# Calculated change in volume per atom and distance to the site's neighbours of point defects in crystals that contain vanadium

In the table that follows, each of 17 point defects in crystals that contain vanadium is listed with its change in volume per atom and distance to the site's neighbours, as calculated in SevenNet with SevenNet-0.

```
crystal,crystal structure,defect,change in volume (%),mean distance to neighbours (Å)
VSiC2,P3m1,25% P,9.0,2.331
VSi3C4,P3m1,"P-doped, cell of 32 atoms",3.9,2.192
V2CN,P4/mmm,"W-doped, cell of 32 atoms",2.2,2.112
V3Ga,Pm-3n,"Cd-doped, cell of 32 atoms",1.6,2.789
KNaVF6,F-43m,"Fe-doped, cell of 36 atoms",1.4,1.957
HfVSi,P4/nmm,"Al-doped, cell of 24 atoms",1.1,2.693
YVO4,I4_1/amd,"Ru-doped, cell of 36 atoms",1.0,1.824
VAlC2,P3m1,"W-doped, +2% biaxial strain in the (0001) plane, cell of 32 atoms",0.8,2.058
VW2Si3Ge3,Cm,"Al-doped, cell of 27 atoms",0.6,2.685
Hf2TiVO8,Pm,"F-doped, cell of 24 atoms",0.6,2.007
V,bcc,"Mo-doped, cell of 32 atoms",0.5,2.632
Nb4VC2N3,P-6m2,"Ti-doped, cell of 40 atoms",0.2,2.150
Ti2V2Si7Ge,C2,14.3% Cu,-0.1,2.608
TiVO3,R3c,"Mg-doped, cell of 40 atoms",-0.5,2.125
VAl3,I4/mmm,11.1% Fe,-0.7,2.722
V3Co,Pm-3n,"Mn-doped, cell of 32 atoms",-0.9,2.664
VB2,P6/mmm,"Fe-doped, cell of 24 atoms",-1.6,2.229
```

Of all the crystals in the table, VSiC2 with 25% P has the largest change in volume per atom, 9.0 %, and Fe-doped VB2 the smallest, -1.6 %. No clear connection between the change in volume per atom and the distance to the site's neighbours can be read from these values.